## Table of density, band gap and volume per atom for crystals that contain gallium

The following 12 crystals that contain gallium were calculated with HISS in the unnamed plane-wave code, and the table gives their density, band gap and volume per atom.

```
crystal	structure	density (g/cm³)	band gap (eV)	volume per atom (Å³)
GaCu5Hg2	Fmmm	11.3	0.0	14.45
GaCo	CsCl type	9.5	0.0	11.19
LuGaO3	R-3c	9.2	6.9	10.60
GaN	rock salt	7.6	2.7	9.12
LaGaO3	R-3c	7.4	6.8	11.59
Sc2Ga4FeGe2	I4/mmm	6.3	0.0	16.81
GaInTe2	I4/mcm	6.0	0.3	30.63
Ga2CuAgTe2Se2	C2	5.8	1.7	25.98
Ti3Ga	Cu3Au type	5.5	0.0	16.05
GaAs	wurtzite	5.4	1.8	22.44
GaP	rock salt	5.1	0.0	16.45
LiGa2AgSe4	I-4	5.0	2.8	23.90
```

- GaInTe2 has the largest volume per atom in this set (30.63 Å³). The smallest value is that of GaN (9.12 Å³).
- Crystals with a larger volume per atom tend to have a lower density, though not in every case.
- GaInTe2 and GaP do not follow this tendency. GaInTe2 has the larger volume per atom (30.63 Å³ against 16.45 Å³), but its density (6.0 g/cm³) is higher than that of GaP (5.1 g/cm³).
- The higher density of GaInTe2 compared with GaP comes from the mean atomic mass: 109.9 u for GaInTe2, 50.3 u for GaP. This more than offsets the larger volume per atom of GaInTe2.